Crystals of space group P4/mmm: calculated maximum atomic spin moment, degree of spin polarisation near the Fermi level and Fermi velocity

For 12 crystals of space group P4/mmm, the maximum atomic spin moment, degree of spin polarisation near the Fermi level and Fermi velocity were calculated with PBE in FLEUR. The values are collected in the following table. Unlike the other columns, the mean atomic mass is obtained from the formula rather than from the calculations.

| crystal | max. spin moment of an atom (μB) | degree of spin polarisation (%) | mean atomic mass (u) | mean Fermi velocity (×10⁵ m/s) |
|---|---|---|---|---|
| Mn2ZnAu | 3.64 | 43.42 | 93.1 | 4.4 |
| MnSn | 3.37 | 26.94 | 86.8 | 5.0 |
| MnFeCo2 | 3.00 | 64.54 | 57.2 | 2.9 |
| FeCo3 | 2.62 | 67.19 | 58.2 | 3.1 |
| InFe2Co | 2.56 | 64.24 | 71.4 | 2.3 |
| GaFe2Co | 2.48 | 74.93 | 60.1 | 2.3 |
| AlFe2Co | 2.43 | 67.27 | 49.4 | 2.3 |
| TaCrC2 | 2.15 | 44.88 | 64.2 | 3.4 |
| CoPdRu2 | 1.10 | 5.18 | 91.9 | 3.3 |
| Ti2MnRu | 0.72 | 43.63 | 62.9 | 4.2 |
| CoNiB2 | 0.58 | 20.63 | 34.8 | 4.3 |
| CoNiSn2 | 0.54 | 40.82 | 88.8 | 3.5 |

For most pairs of crystals, the one with the higher degree of spin polarisation near the Fermi level has the lower Fermi velocity. The comparison of Mn2ZnAu with CoPdRu2 departs from the trend: the degree of spin polarisation near the Fermi level is 43.42 % for Mn2ZnAu and 5.18 % for CoPdRu2, but the Fermi velocity is 4.4 ×10⁵ m/s and 3.3 ×10⁵ m/s, so Mn2ZnAu has the higher value. The trend also fails for FeCo3 relative to InFe2Co. Although the degree of spin polarisation near the Fermi level of FeCo3, at 67.19 %, is higher than the 64.24 % of InFe2Co, the Fermi velocity of FeCo3 is higher, with 3.1 ×10⁵ m/s compared with 2.3 ×10⁵ m/s. Averaged over the 5 crystals that contain iron, the Fermi velocity is 2.6 ×10⁵ m/s. For the remaining crystals the mean is 4.0 ×10⁵ m/s.